Surface energy and mean nearest-neighbour distance of films with (11-20) faces, calculated

The table gives surface energy and mean nearest-neighbour distance of 14 films with (11-20) faces. These are calculated values, obtained with PET-OMat-S in UPET 0.3.1.

```
crystal           crystal structure    film  surface energy (J/m²)  mean nearest-neighbour distance (Å)
NbVC2(11-20)                  P-6m2   4.4 Å                    2.5                                2.011
ZrHfN2(11-20)                 P-6m2   7.9 Å                    1.9                                2.154
Ga3Sb2P(11-20)                 P3m1   6.3 Å                    0.5                                2.526
ZnBe6Ni(11-20)                 R-3m   3.7 Å                    1.5                                2.181
Si3Ge3C2(11-20)                P3m1   5.0 Å                    0.6                                2.043
GaInSb2(11-20)                 P3m1   6.8 Å                    0.3                                2.728
MnBi(11-20)               NiAs type   8.4 Å                    0.7                                2.821
SiSnC2(11-20)                   R3m   6.7 Å                    1.8                                1.907
Li3AgPCl(11-20)                 R3m   3.5 Å                    0.4                                2.367
Cd4HgSe4S(11-20)                R3m   4.3 Å                    0.2                                2.572
TiCrC2(11-20)                  R-3m   5.9 Å                    2.5                                1.951
PtTeS(11-20)                   P3m1   5.8 Å                    0.7                                2.451
NbWCN(11-20)                   P3m1   5.8 Å                    2.9                                2.081
Bi(11-20)                      R-3m  11.5 Å                    0.5                                3.018
```

In most cases, a higher surface energy goes with a smaller mean nearest-neighbour distance. Compare MnBi(11-20) and Li3AgPCl(11-20). Surface energy: 0.7 J/m² and 0.4 J/m². Mean nearest-neighbour distance: 2.821 Å and 2.367 Å. So MnBi(11-20) has the higher surface energy but the larger mean nearest-neighbour distance. NbWCN(11-20) and SiSnC2(11-20) are another exception. NbWCN(11-20) has the higher surface energy (2.9 J/m² against 1.8 J/m²), but its mean nearest-neighbour distance is larger (2.081 Å against 1.907 Å). For crystals that contain carbon (5 of them), the average surface energy is 2.1 J/m². For the others it is 0.7 J/m².